Films that contain arsenic: calculated band gap and electron affinity

Calculations with LDA in CP2K 2026.2 supplied the band gap and electron affinity shown here for 13 films that contain arsenic. Structures used here were relaxed beforehand with PBE.

| crystal | crystal structure | film | band gap (eV) | electron affinity (eV) |
|---|---|---|---|---|
| AlIn2AsP2(11-20) | P3m1 | 4.2 Å | 1.885 | 3.8 |
| YZnAsO(100) | P4/nmm | 7.9 Å | 0.877 | 3.0 |
| Ga5As2P3(11-20) | R3m | 5.9 Å | 0.372 | 5.0 |
| Ga2In3As5(100) | I-4m2 | 6.4 Å | 0.320 | 4.6 |
| Al5SbAs3P(11-20) | R3m | 4.1 Å | 1.893 | 3.8 |
| Ga5AsP4(100) | Imm2 | 7.9 Å | 1.155 | 4.2 |
| GaInSbAs(100) | Pmm2 | 10.9 Å | 0.336 | 4.3 |
| Ga2In3As4P(100) | Imm2 | 4.2 Å | 1.150 | 4.1 |
| Al3Ga2As5(11-20) | R3m | 4.1 Å | 1.773 | 3.8 |
| Al2Ga2SbAs3(11-20) | R3m | 8.3 Å | 0.970 | 4.1 |
| Al2AsP(100) | P-4m2 | 6.0 Å | 0.304 | 5.2 |
| CdSiAs2(11-20) | R3m | 4.2 Å | 1.006 | 4.5 |
| Ga5As4P(11-20) | R3m | 8.1 Å | 1.048 | 4.1 |

- At 5.2 eV, the electron affinity of Al2AsP(100) is the largest listed. YZnAsO(100) sits at the other end with 3.0 eV.
- As a rule, though not always, the entries with a larger band gap show a smaller electron affinity.
- Ga5AsP4(100) and YZnAsO(100) run against this tendency: Ga5AsP4(100) has the larger band gap of the two (1.155 eV against 0.877 eV), yet its electron affinity is larger (4.2 eV against 3.0 eV).